# Calculated maximum shift of a host atom and outward shift of the neighbours for point defects in crystals that contain lead

We calculated maximum shift of a host atom and outward shift of the neighbours for 14 point defects in crystals that contain lead. The method was PBE, and the program was VASP 6.6.1.

\begin{tabular}{lrrrr}
\hline
crystal & crystal structure & defect & max. shift of a host atom (Å) & mean outward shift of neighbours (Å) \\
\hline
Pb4SeS3 & Pm-3m & Se vacancy, cell of 31 atoms & 0.041 & -0.041 \\
Nb3Pb & Pm-3n & Nb-on-Pb antisite, cell of 32 atoms & 0.055 & -0.054 \\
Pb3Te2Se & P-3m1 & Pb-on-Te antisite, cell of 24 atoms & 0.061 & -0.001 \\
Sn3PbTe4 & Pm-3m & Sn-on-Te antisite (next to 2 Pb and 4 Sn), cell of 32 atoms & 0.081 & -0.074 \\
SnPb3TeSe2S & Pmmm & Te-on-S antisite, cell of 32 atoms & 0.130 & 0.126 \\
ZrTi2Pb3O9 & Pmm2 & O vacancy (site 5 of 6), cell of 29 atoms & 0.147 & 0.006 \\
PbSb2O6 & P-31m & Pb-on-Sb antisite, cell of 27 atoms & 0.166 & 0.162 \\
Si5PbC6 & P3m1 & C vacancy (site 4 of 6), cell of 35 atoms & 0.179 & -0.001 \\
SnPb3S4 & P4/mmm & S-on-Sn antisite, cell of 32 atoms & 0.338 & 0.284 \\
CsPbBr3 & I4/mcm & Cs vacancy, cell of 29 atoms & 0.349 & 0.154 \\
Ag5Pb2O6 & P-31m & Pb-on-Ag antisite (6-fold site), cell of 26 atoms & 0.358 & 0.304 \\
SnPb5Se2S4 & C2/m & S vacancy (next to 4 Pb and 2 Sn), cell of 23 atoms & 0.375 & -0.056 \\
GePb & zinc blende & Ge vacancy, cell of 31 atoms & 0.454 & -0.454 \\
SnPb & zinc blende & Sn vacancy, cell of 31 atoms & 0.615 & -0.615 \\
\hline
\end{tabular}

Between the maximum shift of a host atom and the outward shift of the neighbours, this table shows no clear connection. For the 3 crystals that contain tellurium, the mean maximum shift of a host atom is 0.091 Å. For the rest it is 0.280 Å.